For 8 crystals of space group R3m, the lattice parameter a, density and effective hole mass were calculated in GPAW 26.7.0 with PBEsol+D3. The results are tabulated here.

```
crystal,a (Å),density (g/cm³),hole mass (mₑ)
LiGaS2,3.534,3.372,0.57
Ga2PBr,3.880,4.125,0.48
Al2SeS,3.621,3.051,0.46
Al2PBr,3.866,2.734,0.35
GaInS2,3.691,4.542,0.27
AlGaAsP,3.929,3.926,0.23
In2SeS,3.907,5.383,0.21
AlGaSbAs,4.150,4.805,0.12
```

In most cases, the lattice parameter a is smaller where the effective hole mass is larger. One case against the trend: for Ga2PBr the effective hole mass is 0.48 mₑ and the lattice parameter a is 3.880 Å, for GaInS2 the effective hole mass is 0.27 mₑ and the lattice parameter a is 3.691 Å. The larger effective hole mass here comes with the larger lattice parameter a. Of all entries, AlGaSbAs shows the largest lattice parameter a (4.150 Å) and LiGaS2 the smallest lattice parameter a (3.534 Å). Averaged over the 4 crystals that contain sulfur, the lattice parameter a is 3.688 Å. Averaged over the others, it is 3.956 Å.